### Overview of ionisation energy and surface energy in films that contain cadmium

The ionisation energy and surface energy shown here for 9 films that contain cadmium come from PBE+D3(BJ) calculations run in SIESTA.

| crystal | crystal structure | film | ionisation energy (eV) | surface energy (J/m²) |
|---|---|---|---|---|
| HgCdTe2(11-20) | R3m | 6.9 Å | 4.9 | 0.409 |
| CdHgS2(11-20) | P3m1 | 4.2 Å | 6.0 | 0.423 |
| ZnCdO2(11-20) | R3m | 8.4 Å | 5.5 | 1.072 |
| Cd2SeS(11-20) | P3m1 | 4.3 Å | 6.1 | 0.439 |
| ZnCdTe2(11-20) | R3m | 6.8 Å | 5.1 | 0.461 |
| CdS(10-10) | wurtzite | 14.3 Å | 6.0 | 0.537 |
| MgCdSeS(11-20) | P3m1 | 16.7 Å | 6.2 | 0.600 |
| CdSe(11-20) | wurtzite | 6.4 Å | 5.9 | 0.461 |
| CdZnS2(11-20) | R3m | 6.0 Å | 5.9 | 0.650 |

No clear relation between surface energy and ionisation energy can be seen in this table. Of the crystals in the table, 5 contain sulfur. Their mean ionisation energy is 6.0 eV, while the remaining ones average 5.3 eV. Ionisation energy ranges from 4.9 eV for HgCdTe2(11-20) to 6.2 eV for MgCdSeS(11-20).